# The electron affinity and minimum direct gap of films with (010) faces

The values in the table were not taken from experiment but calculated with rev-vdW-DF2 in VASP: they gave the electron affinity and minimum direct gap of 9 films with (010) faces. All crystal structures had been relaxed beforehand with PBEsol.

| crystal | crystal structure | film | electron affinity (eV) | minimum direct gap (eV) |
|---|---|---|---|---|
| Ge4Sn2Te3Se3(010) | Cm | 18.8 Å | 4.31 | 0.44 |
| Y2ScGaN4(010) | Cm | 8.1 Å | 3.10 | 0.59 |
| CdAs(010) | Pbca | 7.8 Å | 4.12 | 0.65 |
| Ge3TeSeS(010) | Cm | 7.9 Å | 4.26 | 0.90 |
| Si2GeN4(010) | P2_1/m | 7.4 Å | 5.01 | 1.04 |
| Al4AsP3(010) | Cm | 9.8 Å | 4.83 | 1.18 |
| ScInN2(010) | Pmmn | 6.9 Å | 3.13 | 1.75 |
| Ba2LaSbO6(010) | C2/m | 12.1 Å | 3.34 | 1.77 |
| HfTiO4(010) | P2_12_12 | 5.1 Å | 4.07 | 2.91 |

The largest electron affinity in the table belonged to Si2GeN4(010), at 5.01 eV, while Y2ScGaN4(010) had the smallest electron affinity, at 3.10 eV. The electron affinity did not follow the minimum direct gap in any clear way here.